**Calculated elastic constant C11 and Young's modulus for crystals of space group P6_3/mmc that contain oxygen**

Below, the table shows the elastic constant C11 and Young's modulus of 9 crystals of space group P6_3/mmc that contain oxygen, as we calculate them with PBEsol in VASP. We obtain the mean atomic mass from the formula, not from the calculations.

```
crystal   C11 (GPa)  Young's modulus (GPa)  mean atomic mass (u)
Pb3BPO3         137                  62.67                    89
GaAuO2          255                 158.01                    75
CsO              46                  12.63                    74
KTaO2           347                 253.32                    63
GaAgO2          244                 133.78                    52
RbO              61                  31.51                    51
GaCuO2          245                 165.66                    41
Zn4Ga2O7        231                 133.38                    39
ScAlO3          328                 268.63                    24
```

As a rule, the table shows a higher Young's modulus for crystals whose elastic constant C11 is higher. GaAuO2 does not follow this trend. Its elastic constant C11 is higher than that of GaCuO2 (255 GPa against 245 GPa), but its Young's modulus is lower (158.01 GPa against 165.66 GPa).